Listed below are 10 crystals of four elements together with their Fermi velocity and density of states near the Fermi level, as obtained from calculations with WC in FLEUR. The geometries were not optimized with the present method. They had been relaxed with PBEsol in advance. The column for mean atomic mass requires no calculation, since it is determined by the chemical formula.

| crystal | structure | mean Fermi velocity (×10⁵ m/s) | mean atomic mass (u) | DOS within 0.2 eV of the Fermi level (states/eV per atom) |
|---|---|---|---|---|
| AlGaSbAs | C2/m | 10.84 | 73.3 | 0.344 |
| ZrTaCN | P4/mmm | 8.86 | 74.5 | 0.322 |
| AgPdSnSb | P3m1 | 8.54 | 113.7 | 0.394 |
| CuAgPdBi | P3m1 | 7.56 | 121.7 | 0.375 |
| HfTaCN | P3m1 | 4.99 | 96.4 | 0.197 |
| YSbTeSe | R3m | 4.41 | 104.3 | 0.486 |
| FeCoNiPt | P2/m | 3.31 | 92.1 | 0.871 |
| AlFeNiIr | Pmmm | 2.81 | 83.4 | 0.867 |
| NiAgPBr | R3m | 2.76 | 69.4 | 0.623 |
| VCuTeSe | Pmm2 | 2.51 | 80.3 | 0.448 |

The highest density of states near the Fermi level in the table belongs to FeCoNiPt (0.871 states/eV per atom), whereas the lowest density of states near the Fermi level is found for HfTaCN (0.197 states/eV per atom). As a rule, though not without exceptions, a higher density of states near the Fermi level is accompanied by a lower Fermi velocity. Against this tendency, FeCoNiPt has a higher density of states near the Fermi level than VCuTeSe (0.871 states/eV per atom and 0.448 states/eV per atom) but a higher Fermi velocity (3.31 ×10⁵ m/s and 2.51 ×10⁵ m/s). Taken as a group, the 3 crystals that contain nickel have a mean density of states near the Fermi level of 0.787 states/eV per atom, against 0.367 states/eV per atom for the rest of the table.

Not all of these crystals need exist in practice. Calculations of this kind cannot show whether they can be made, and some exist only on paper.